Properties of crystals of space group Pm: Debye temperature, longitudinal speed of sound, static permittivity and Young's modulus

Listed here are Debye temperature, longitudinal speed of sound, static permittivity and Young's modulus for 11 crystals of space group Pm. The values were obtained from calculations with PBEsol in the unnamed code.

```
crystal,elastic Debye temperature (K),longitudinal speed of sound (km/s),static relative permittivity,Young's modulus (GPa)
Ba4Cl3F5,160.61,3.259,11.1,23.2
WMoSn2O10,198.94,2.688,9.0,29.1
Li4Cd2GeSnS8,256.89,4.249,8.0,41.1
La2Br5Cl,195.22,3.281,9.7,42.4
LaBr2Cl,203.47,3.386,9.6,43.6
La2BrCl5,232.29,3.761,9.3,46.7
Li2YSbTe3Se,212.22,3.369,32.4,49.7
Al4As3P,403.06,6.152,11.3,101.3
Zr2HfSi3N8,396.42,5.757,12.0,106.1
YAl2GaN4,543.88,7.435,11.1,169.9
HfSi7C8,789.49,9.159,12.6,313.4
```

In general, the Young's modulus is higher where the static permittivity is higher. Not all crystals follow this pattern. For Ba4Cl3F5, the static permittivity is 11.1 and thus higher than the 9.3 of La2BrCl5, while the Young's modulus of Ba4Cl3F5 (23.2 GPa) is lower than that of La2BrCl5 (46.7 GPa). A further exception is given by Li2YSbTe3Se and YAl2GaN4: the static permittivity of Li2YSbTe3Se is higher (32.4 against 11.1), yet its Young's modulus is lower (49.7 GPa against 169.9 GPa). The static permittivity is highest for Li2YSbTe3Se and lowest for Li4Cd2GeSnS8, with values of 32.4 and 8.0 respectively.